**Point defects in crystals that contain cadmium, calculated maximum gap near the Fermi level, maximum shift of a host atom and defect formation energy**

The following maximum gap near the Fermi level, maximum shift of a host atom and defect formation energy of 9 point defects in crystals that contain cadmium come from calculations I ran in SIESTA 5.4.2 with PBEsol.

```
crystal      crystal structure                                                                       defect  max. gap near the Fermi level (eV)  max. shift of a host atom (Å)  defect formation energy (eV)
Zn3CdO4                   P3m1                                    O vacancy (site 4 of 4), cell of 31 atoms                               0.316                           0.32                          4.33
Cd5HgS6                   P3m1                                   Cd vacancy (site 3 of 5), cell of 35 atoms                               0.863                           0.33                          3.94
ZnCdO2                     R3m                          O vacancy (next to 1 Cd and 3 Zn), cell of 27 atoms                               0.984                           0.46                          3.45
CdSe               zinc blende                                                 Se vacancy, cell of 31 atoms                               1.455                           0.75                          2.97
Zn2Cd2SeS3                P3m1                                    S vacancy (site 2 of 3), cell of 31 atoms                               0.993                           0.50                          2.83
GaCd2AgSe4              Pmn2_1                                   Se vacancy (site 2 of 3), cell of 31 atoms                               0.847                           1.17                          2.18
Ca2MgCdI2N2               Cmm2                                          Mg-on-Ca antisite, cell of 32 atoms                               0.626                           0.14                          0.95
ZnCdHgS3                  P3m1  Hg-on-Zn antisite, +2% biaxial strain in the (0001) plane, cell of 24 atoms                               0.480                           0.15                          0.52
Cd2HgSeS2                 P3m1                                             F interstitial, cell of 25 atoms                               0.444                           0.33                         -1.63
```

Of all entries, the Se vacancy in GaCd2AgSe4 shows the largest maximum shift of a host atom (1.17 Å) and the Mg-on-Ca antisite in Ca2MgCdI2N2 the smallest (0.14 Å). Crystals with a larger maximum gap near the Fermi level mostly have a larger maximum shift of a host atom as well. The O vacancy in ZnCdO2 goes against this. Its maximum gap near the Fermi level is larger than that of the Se vacancy in GaCd2AgSe4 (0.984 eV against 0.847 eV), yet its maximum shift of a host atom is smaller (0.46 Å against 1.17 Å). I find a mean maximum shift of a host atom of 0.69 Å for the 4 crystals that contain selenium and of 0.28 Å for the remainder. With maximum gap near the Fermi level values of 0.863 eV and 0.847 eV, the Cd vacancy in Cd5HgS6 and the Se vacancy in GaCd2AgSe4 are almost equal in this respect, yet their maximum shift of a host atom differs clearly: 0.33 Å against 1.17 Å.